### Calculated ionisation energy, band gap and electron affinity of films with (010) faces

In this section we turn to 14 films with (010) faces, whose ionisation energy, band gap and electron affinity were calculated with LDA using SIESTA and are set out in the table below. All structures had first been relaxed with PBEsol, and the present calculations were carried out on these relaxed structures.

| crystal | crystal structure | film | ionisation energy (eV) | band gap (eV) | electron affinity (eV) |
|---|---|---|---|---|---|
| AlGaInSb3(010) | Imm2 | 8.9 Å | 4.702 | 0.63 | 4.1 |
| NaLiS2(010) | C2/m | 11.4 Å | 4.712 | 0.95 | 3.8 |
| NaLiSb2Se4(010) | Cm | 14.3 Å | 4.986 | 0.35 | 4.6 |
| Hg4TeSeS2(010) | Cm | 6.5 Å | 5.366 | 1.14 | 4.2 |
| AgBi2S3Cl(010) | P2_1/m | 6.0 Å | 5.437 | 0.91 | 4.5 |
| Ga2Se3(010) | Cc | 11.7 Å | 5.494 | 1.23 | 4.3 |
| ZnCdSe2(010) | Cm | 8.3 Å | 5.959 | 1.85 | 4.1 |
| MgZn3O4(010) | Cm | 4.9 Å | 6.096 | 2.06 | 4.0 |
| K4NaCl5(010) | Immm | 6.2 Å | 6.231 | 5.16 | 1.1 |
| Na2SO4(010) | Fddd | 4.9 Å | 6.494 | 4.61 | 1.9 |
| HfZn2SnO6(010) | P2_1/c | 8.0 Å | 6.591 | 2.01 | 4.6 |
| SiO2(010) | Cc | 8.7 Å | 6.862 | 1.62 | 5.2 |
| TiGeO4(010) | Cmmm | 6.4 Å | 8.030 | 1.69 | 6.3 |
| SiGeO4(010) | Cmmm | 6.1 Å | 8.257 | 2.41 | 5.8 |

- Comparing the ionisation energy with the band gap, one finds that the two mostly rise together, a higher ionisation energy going with a larger band gap in most of the table.
- A departure from this tendency is seen for SiO2(010) and MgZn3O4(010). Of the two, SiO2(010) has the higher ionisation energy, 6.862 eV compared with 6.096 eV, whereas its band gap, 1.62 eV, is smaller than the 2.06 eV of MgZn3O4(010).
- TiGeO4(010) and K4NaCl5(010) form another such case. The ionisation energy of TiGeO4(010) (8.030 eV) is higher than that of K4NaCl5(010) (6.231 eV), and still the band gap of TiGeO4(010) is smaller, at 1.69 eV compared with 5.16 eV.
- Na2SO4(010), with an ionisation energy of 6.494 eV, and HfZn2SnO6(010), with 6.591 eV, are hardly to be told apart by this measure, but their band gaps, 4.61 eV and 2.01 eV, are clearly different.